For 10 crystals that contain copper we calculated the Young's modulus and bulk modulus with SevenNet-0, using SevenNet 0.13.0, and collected the results in the table below. The mean atomic mass in the table is not a result of the calculations. It follows directly from the formula.

```
crystal              mean atomic mass (u)  Young's modulus (GPa)  bulk modulus (GPa)
Al2CoCuRu2 (P4/mmm)                  63.1                  149.0               212.3
CoCu (P2/m)                          61.2                  129.2               164.0
NiCu2Sn (Pmmn)                       76.1                   67.2               131.8
Al2CoCu (P4/mmm)                     44.1                   96.2               127.0
Nd2CuS4 (I4/mmm)                     68.6                   65.8                94.8
CuSe (zinc blende)                   71.3                   40.7                71.5
AlCuSeS (Cc)                         50.4                   68.4                68.3
CuSbSO (R3m)                         58.3                   23.5                49.4
CuAuSn8 (C222)                      121.0                   21.4                48.0
Zn2AlCuTe4 (Aem2)                    91.5                   44.3                47.0
```

The Young's modulus ranges from 21.4 GPa for CuAuSn8 to 149.0 GPa for Al2CoCuRu2. As a rule, the Young's modulus is higher where the bulk modulus is higher. This is a tendency, not a strict law. Nd2CuS4 and AlCuSeS are an example where the tendency fails: the bulk modulus of Nd2CuS4 is higher (94.8 GPa against 68.3 GPa), and still its Young's modulus, 65.8 GPa, is lower than the 68.4 GPa found for AlCuSeS. Likewise, the bulk modulus of CuSbSO (49.4 GPa) is higher than the bulk modulus of Zn2AlCuTe4 (47.0 GPa), whereas the Young's modulus of CuSbSO (23.5 GPa) is lower than that of Zn2AlCuTe4 (44.3 GPa). The mean Young's modulus is 124.8 GPa among the 3 crystals that contain cobalt and 47.3 GPa among the others.